## Computed elastic constant C33, lattice parameter a and maximum zone-centre phonon frequency without LO shift of crystals of space group P6_3mc that contain germanium

This entry records elastic constant C33, lattice parameter a and maximum zone-centre phonon frequency without LO shift of 12 crystals of space group P6_3mc that contain germanium. The values were calculated with PET-OMat-S, using UPET.

```json
[
  {"crystal": "Si3GeC2", "C33 (GPa)": 237.8, "a (Å)": 3.205, "max. phonon at Γ, no LO shift (cm⁻¹)": 836},
  {"crystal": "TiGeC2", "C33 (GPa)": 289.3, "a (Å)": 3.290, "max. phonon at Γ, no LO shift (cm⁻¹)": 723},
  {"crystal": "MoGe2C3", "C33 (GPa)": 376.3, "a (Å)": 3.218, "max. phonon at Γ, no LO shift (cm⁻¹)": 673},
  {"crystal": "GeSn3C2", "C33 (GPa)": 133.4, "a (Å)": 3.785, "max. phonon at Γ, no LO shift (cm⁻¹)": 531},
  {"crystal": "GePb3C2", "C33 (GPa)": 77.2, "a (Å)": 3.936, "max. phonon at Γ, no LO shift (cm⁻¹)": 450},
  {"crystal": "LiYGe", "C33 (GPa)": 109.8, "a (Å)": 4.404, "max. phonon at Γ, no LO shift (cm⁻¹)": 449},
  {"crystal": "GePb2C", "C33 (GPa)": 69.0, "a (Å)": 4.096, "max. phonon at Γ, no LO shift (cm⁻¹)": 404},
  {"crystal": "NbNiGe", "C33 (GPa)": 226.3, "a (Å)": 4.114, "max. phonon at Γ, no LO shift (cm⁻¹)": 261},
  {"crystal": "TaNiGe", "C33 (GPa)": 283.3, "a (Å)": 4.117, "max. phonon at Γ, no LO shift (cm⁻¹)": 258},
  {"crystal": "ZrNiGe", "C33 (GPa)": 203.4, "a (Å)": 4.119, "max. phonon at Γ, no LO shift (cm⁻¹)": 251},
  {"crystal": "HfNiGe", "C33 (GPa)": 201.7, "a (Å)": 4.098, "max. phonon at Γ, no LO shift (cm⁻¹)": 250},
  {"crystal": "Ge3Pb", "C33 (GPa)": 86.8, "a (Å)": 4.310, "max. phonon at Γ, no LO shift (cm⁻¹)": 239}
]
```

In maximum zone-centre phonon frequency without LO shift, the table spanned 239 cm⁻¹ (Ge3Pb) to 836 cm⁻¹ (Si3GeC2). In most pairs of crystals, the one with the larger lattice parameter a had the lower maximum zone-centre phonon frequency without LO shift. LiYGe and HfNiGe did not fit the tendency. LiYGe had the larger lattice parameter a, 4.404 Å against 4.098 Å, and still the higher maximum zone-centre phonon frequency without LO shift, 449 cm⁻¹ against 250 cm⁻¹. Of the crystals listed, 6 contain carbon. Their mean maximum zone-centre phonon frequency without LO shift was 603 cm⁻¹, that of the others 285 cm⁻¹.